# Films with (100) faces: band gap, mean nearest-neighbour distance and ionisation energy

We calculated band gap, mean nearest-neighbour distance and ionisation energy for 12 films with (100) faces with r2SCAN. VASP 6.6.1 was used for all runs. The results are listed below.

| crystal | crystal structure | film | band gap (eV) | mean nearest-neighbour distance (Å) | ionisation energy (eV) |
|---|---|---|---|---|---|
| CsCSN(100) | Pnma | 11.9 Å | 4.87 | 1.791 | 5.771 |
| TaAlO4(100) | C2/m | 5.8 Å | 4.83 | 1.836 | 7.967 |
| NbCrO4(100) | I-4m2 | 7.7 Å | 1.34 | 1.901 | 5.622 |
| Mg4ZnO5(100) | C2/m | 12.9 Å | 0.58 | 1.994 | 4.433 |
| ZrO2(100) | C2/m | 6.3 Å | 4.82 | 2.005 | 7.848 |
| AlIn2As3(100) | I-4m2 | 4.2 Å | 1.89 | 2.501 | 5.417 |
| NaCuSe(100) | P4/nmm | 6.0 Å | 0.68 | 2.546 | 3.587 |
| ZrSe2(100) | Pca2_1 | 6.7 Å | 1.12 | 2.552 | 4.475 |
| GaTlSe2(100) | I4/mcm | 15.9 Å | 1.03 | 2.633 | 6.022 |
| Pb4Te3S(100) | C2/m | 7.3 Å | 0.35 | 2.946 | 5.189 |
| InI(100) | Cmcm | 7.1 Å | 1.98 | 3.110 | 5.391 |
| KCdSb(100) | P4/nmm | 19.2 Å | 0.51 | 3.125 | 3.338 |

In most cases, the crystal with the higher ionisation energy also has the larger band gap. An exception: GaTlSe2(100) has a higher ionisation energy than InI(100) (6.022 eV against 5.391 eV), yet its band gap of 1.03 eV is smaller than the 1.98 eV of InI(100). Of all crystals listed, TaAlO4(100) has the highest ionisation energy (7.967 eV) and KCdSb(100) the lowest (3.338 eV). Splitting the table, the 4 crystals that contain oxygen average 6.467 eV in ionisation energy. The others average 4.899 eV.